Calculated density of states near the Fermi level and lattice parameter b of crystals of space group Pmmm

The table lists the density of states near the Fermi level and lattice parameter b of 6 crystals of space group Pmmm, which we calculate with r2SCAN+SOC in the unnamed code.

\begin{tabular}{lrr}
\hline
crystal & DOS within 0.2 eV of the Fermi level (states/eV per atom) & b (Å) \\
\hline
AlIrWMo & 0.444 & 4.2355 \\
Ti3NbN4 & 0.399 & 4.2881 \\
Al5Cu & 0.332 & 3.9122 \\
TiTa3C4 & 0.324 & 4.4348 \\
ZrTa3C4 & 0.309 & 4.5199 \\
HfTa3C4 & 0.301 & 4.5022 \\
\hline
\end{tabular}

- We see lattice parameter b and density of states near the Fermi level move in opposite directions in most rows: a crystal with a larger lattice parameter b usually has a lower density of states near the Fermi level.
- AlIrWMo and Al5Cu go against this tendency: AlIrWMo has the larger lattice parameter b (4.2355 Å against 3.9122 Å), yet its density of states near the Fermi level is higher, 0.444 states/eV per atom against 0.332 states/eV per atom.
- Of all entries, AlIrWMo shows the highest density of states near the Fermi level (0.444 states/eV per atom) and HfTa3C4 the lowest density of states near the Fermi level (0.301 states/eV per atom).
- The 3 crystals that contain tantalum have a mean density of states near the Fermi level of 0.311 states/eV per atom, the others one of 0.392 states/eV per atom.